Calculated maximum atomic spin moment and formation energy of crystals of space group I4/mcm that contain oxygen

This table collects our PBE+U results for the maximum atomic spin moment and formation energy of 16 crystals of space group I4/mcm that contain oxygen. We run all calculations in VASP 6.6.1.

```
crystal    max. spin moment of an atom (μB)  formation energy (eV/atom)
CaFe2B2O6                              3.74                       −2.44
Mg3CrO4F                               2.79                       −2.50
Ca3NiO4F                               2.04                       −2.74
Ba3NiO4F                               2.02                       −2.65
Eu3TiO5                                6.74                       −3.29
SrFe2B2O6                              3.74                       −2.48
Sr3NiO4F                               2.03                       −2.69
Ca3CrO4F                               2.80                       −3.04
Ba3VO5                                 0.95                       −2.93
Sr3CrO4F                               2.83                       −2.99
Ba3CrO5                                1.94                       −2.80
Ba3CrO4F                               2.84                       −2.95
Sr3FeO4F                               4.15                       −2.92
BaSr2CrO5                              1.93                       −2.84
Ba3FeO4F                               4.14                       −2.88
Ba2SrVO5                               0.95                       −2.89
```

Going down the group in the series Ca3NiO4F 2.04 μB, Sr3NiO4F 2.03 μB, Ba3NiO4F 2.02 μB, the maximum atomic spin moment decreases at every step. In this table, formation energy and maximum atomic spin moment show no clear relation. We split the table into the 4 crystals that contain iron and the others. The mean maximum atomic spin moment is 3.94 μB for the first group and 2.49 μB for the second. A close match in formation energy (−2.92 eV/atom for Sr3FeO4F, −2.89 eV/atom for Ba2SrVO5) does not carry over to the maximum atomic spin moment, which is 4.15 μB for Sr3FeO4F and 0.95 μB for Ba2SrVO5.